# Calculated mean nearest-neighbour distance, electron affinity and band gap of films with (001) faces

Here are the mean nearest-neighbour distance, electron affinity and band gap I calculated for 6 films with (001) faces, using PBE as implemented in GPAW.

```
crystal        crystal structure                     film  mean nearest-neighbour distance (Å)  electron affinity (eV)  band gap (eV)
PbSe(001)              rock salt                    9.3 Å                                 3.01                    3.75          0.776
CdSbS2Cl(001)               Pnma                   12.8 Å                                 2.51                    4.54          0.908
Ge5S2O8(001)                   –    9 Å, S at the surface                                 1.82                    5.44          1.497
InAs(001)                   Pa-3                    3.8 Å                                 2.62                    3.61          1.702
BaSrS2(001)                    –  12 Å, Ba at the surface                                 3.03                    1.59          2.198
KF(001)                rock salt                   16.3 Å                                 2.69                    0.80          5.184
```

The band gap tends to move opposite to the electron affinity, in the sense that crystals whose electron affinity is larger mostly have a smaller band gap. Ge5S2O8(001) and PbSe(001) go against the trend. With an electron affinity of 5.44 eV, Ge5S2O8(001) lies above PbSe(001) at 3.75 eV, while its band gap is larger, at 1.497 eV against 0.776 eV.